Calculated values of the densities of states near the Fermi level are reported for 15 crystals of three elements. CP2K 2026.2 was used throughout, with PBEsol as the method. The structures used here were obtained from a preceding relaxation with PBE. No calculation is involved in the mean atomic mass, which is fixed by the formula of each compound.

```json
[
  {"crystal": "CoPdSi2", "structure": "P2_1", "mean atomic mass (u)": 55.38, "DOS within 0.2 eV of the Fermi level (states/eV per atom)": 0.445},
  {"crystal": "NbMnN", "structure": "I-4m2", "mean atomic mass (u)": 53.95, "DOS within 0.2 eV of the Fermi level (states/eV per atom)": 0.682},
  {"crystal": "Al3Cu3Pt2", "structure": "P-6m2", "mean atomic mass (u)": 82.72, "DOS within 0.2 eV of the Fermi level (states/eV per atom)": 0.453},
  {"crystal": "NbWSi4", "structure": "Cmmm", "mean atomic mass (u)": 64.85, "DOS within 0.2 eV of the Fermi level (states/eV per atom)": 0.258},
  {"crystal": "Nb2AlC", "structure": "P6_3/mmc", "mean atomic mass (u)": 56.20, "DOS within 0.2 eV of the Fermi level (states/eV per atom)": 0.398},
  {"crystal": "TaNb2C3", "structure": "P-6m2", "mean atomic mass (u)": 67.13, "DOS within 0.2 eV of the Fermi level (states/eV per atom)": 0.821},
  {"crystal": "Sc4BN5", "structure": "R-3m", "mean atomic mass (u)": 26.07, "DOS within 0.2 eV of the Fermi level (states/eV per atom)": 0.016},
  {"crystal": "SrHg2Si2", "structure": "Imm2", "mean atomic mass (u)": 108.99, "DOS within 0.2 eV of the Fermi level (states/eV per atom)": 0.298},
  {"crystal": "WMoN2", "structure": "P6_3/mmc", "mean atomic mass (u)": 76.95, "DOS within 0.2 eV of the Fermi level (states/eV per atom)": 0.353},
  {"crystal": "AlNiCu", "structure": "Imm2", "mean atomic mass (u)": 49.74, "DOS within 0.2 eV of the Fermi level (states/eV per atom)": 0.486},
  {"crystal": "LaRu2Ge2", "structure": "I4/mmm", "mean atomic mass (u)": 97.26, "DOS within 0.2 eV of the Fermi level (states/eV per atom)": 0.482},
  {"crystal": "Hf3CN2", "structure": "P-3m1", "mean atomic mass (u)": 95.92, "DOS within 0.2 eV of the Fermi level (states/eV per atom)": 0.264},
  {"crystal": "Lu3Ga5Ni", "structure": "P-62m", "mean atomic mass (u)": 103.58, "DOS within 0.2 eV of the Fermi level (states/eV per atom)": 0.270},
  {"crystal": "Li6CS", "structure": "P-6m2", "mean atomic mass (u)": 10.71, "DOS within 0.2 eV of the Fermi level (states/eV per atom)": 0.105},
  {"crystal": "In2PdPt", "structure": "C2/m", "mean atomic mass (u)": 132.78, "DOS within 0.2 eV of the Fermi level (states/eV per atom)": 0.359}
]
```

Among the crystals considered, TaNb2C3 has the highest density of states near the Fermi level, at 0.821 states/eV per atom, while the lowest density of states near the Fermi level, 0.016 states/eV per atom, is obtained for Sc4BN5. No consistent trend linking the density of states near the Fermi level to the mean atomic mass can be identified from the values listed. For the 4 crystals that contain niobium, the density of states near the Fermi level averages 0.540 states/eV per atom, against 0.321 states/eV per atom for all other entries.